**Volume per atom and maximum atomic spin moment of crystals of space group P6_3/mmc that contain cobalt: calculated values**

The following table gives calculated values of the volume per atom and maximum atomic spin moment for 15 crystals of space group P6_3/mmc that contain cobalt. All calculations were carried out with PBE in VASP 6.6.1.

<table>
<tr><th>crystal</th><th>volume per atom (Å³)</th><th>max. spin moment of an atom (μB)</th></tr>
<tr><td>Ta2Co3P</td><td>12.53</td><td>0.0</td></tr>
<tr><td>Co6Ge4C</td><td>12.46</td><td>0.0</td></tr>
<tr><td>LaIn4Co4</td><td>18.60</td><td>0.0</td></tr>
<tr><td>YCoAs</td><td>18.36</td><td>0.0</td></tr>
<tr><td>Hf9Cr4Co</td><td>18.17</td><td>0.1</td></tr>
<tr><td>BaCo6Ni3As5</td><td>14.70</td><td>0.2</td></tr>
<tr><td>Hf2CoP2</td><td>15.61</td><td>0.2</td></tr>
<tr><td>TiCo2</td><td>12.24</td><td>0.7</td></tr>
<tr><td>Y2CoBiAs</td><td>23.17</td><td>1.0</td></tr>
<tr><td>LaInCo3Ni2</td><td>15.21</td><td>1.4</td></tr>
<tr><td>Ta2Co3Sb4</td><td>20.12</td><td>1.6</td></tr>
<tr><td>Na2Co3Au</td><td>15.92</td><td>1.7</td></tr>
<tr><td>Hf2FeCo3</td><td>13.69</td><td>1.9</td></tr>
<tr><td>Lu2FeCo3</td><td>14.89</td><td>2.2</td></tr>
<tr><td>Mn9CoRe4</td><td>14.39</td><td>3.0</td></tr>
</table>

Among the crystals of the table, Y2CoBiAs had the largest volume per atom, at 23.17 Å³, and TiCo2 the smallest, at 12.24 Å³. Between the maximum atomic spin moment and the volume per atom, no clear relation could be made out for these crystals. Splitting the table into the 3 crystals that contain arsenic and the rest gave mean values of the volume per atom of 18.74 Å³ and 15.32 Å³, respectively.